**Results for sheets that contain molybdenum: interlayer binding energy, mean nearest-neighbour distance and band gap**

Here you'll find 6 sheets that contain molybdenum. For each, the interlayer binding energy, mean nearest-neighbour distance and band gap were calculated with PBE+D3(BJ) in GPAW 26.7.0.

| crystal | form | binding energy of the two layers (J/m²) | mean nearest-neighbour distance (Å) | band gap (eV) |
|---|---|---|---|---|
| MoTe2 | turned 180°, Te over Te | 0.360 | 2.71 | 1.1 |
| MoTeSe | parallel, Se over a hollow | 0.554 | 2.60 | 0.7 |
| MoSe2 | parallel, Se over Se | 0.353 | 2.53 | 1.4 |
| MoTeS | turned 180°, Te over S | 0.384 | 2.52 | 0.0 |
| MoSeS | turned 180°, S over Se | 0.356 | 2.45 | 1.0 |
| MoS2 | turned 180°, S over S | 0.339 | 2.40 | 1.5 |

The largest band gap in the table belongs to MoS2, at 1.5 eV, and the smallest band gap belongs to MoTeS, at 0.0 eV. In most cases, the crystals with a higher interlayer binding energy show a smaller band gap. Not every pair fits. The interlayer binding energy of MoTe2 is higher than that of MoSeS (0.360 J/m² against 0.356 J/m²), and still the band gap of MoTe2 is larger (1.1 eV against 1.0 eV). On average, the band gap is 0.6 eV for the 3 crystals that contain tellurium and 1.3 eV for the rest.